**Point defects in crystals that contain gallium: distance to the site's neighbours and change in volume per atom**

Calculations with SevenNet-l3i5+D3(BJ), performed in SevenNet, provide the distance to the site's neighbours and change in volume per atom of 18 point defects in crystals that contain gallium, which are shown in the table.

\begin{tabular}{lrrrr}
\hline
crystal & crystal structure & defect & mean distance to neighbours (Å) & change in volume (\%) \\
\hline
GaCuSe2 & I-42d & Mo-doped, cell of 32 atoms & 2.39 & -0.1 \\
Al2Ga2Se3S & P3m1 & Bi-doped, cell of 48 atoms & 2.70 & 0.8 \\
Al2GaF9 & Cmmm & Cl-doped, cell of 24 atoms & 2.16 & 3.8 \\
GaIn7Sb7As & Cm & Se-doped, cell of 32 atoms & 2.79 & -0.8 \\
Ga3InTeSe3 & P3m1 & I-doped, cell of 32 atoms & 2.85 & 2.5 \\
AlGaO3 & Cm & 5.56\% N & 1.92 & 0.3 \\
GaIn3N4 & Pm & 6.25\% Si & 2.41 & 3.6 \\
Al2GaInN4 & Cm & Mg-doped, cell of 32 atoms & 2.07 & 1.7 \\
Ga2InN3 & P6\_3mc & Al-doped, cell of 36 atoms & 1.93 & -0.5 \\
Ga3InSeS3 & P3m1 & P-doped, cell of 32 atoms & 2.30 & 0.0 \\
Ga2In2Te3S & P3m1 & 25\% Mg & 2.58 & -2.6 \\
GaInSeS & Cm & Sb-doped, cell of 36 atoms & 2.83 & 1.2 \\
Ga4Te2SeS & P3m1 & Sb-doped, cell of 32 atoms & 2.61 & 1.5 \\
GaInSe2 & P-3m1 & 25\% Pb, −1.2\% biaxial strain in the (0001) plane & 2.87 & 0.7 \\
ScGaIn2O6 & R3 & Hg-doped, cell of 40 atoms & 2.38 & 0.8 \\
Ga3InP4 & P-43m & 12.5\% Si & 2.44 & 1.1 \\
GaAlN2 & P3m1 & 11.1\% Zn & 2.04 & 1.3 \\
GaInAs2 & P3m1 & N-doped, cell of 36 atoms & 2.11 & -3.8 \\
\hline
\end{tabular}

No clear connection between the change in volume per atom and the distance to the site's neighbours can be seen among these crystals.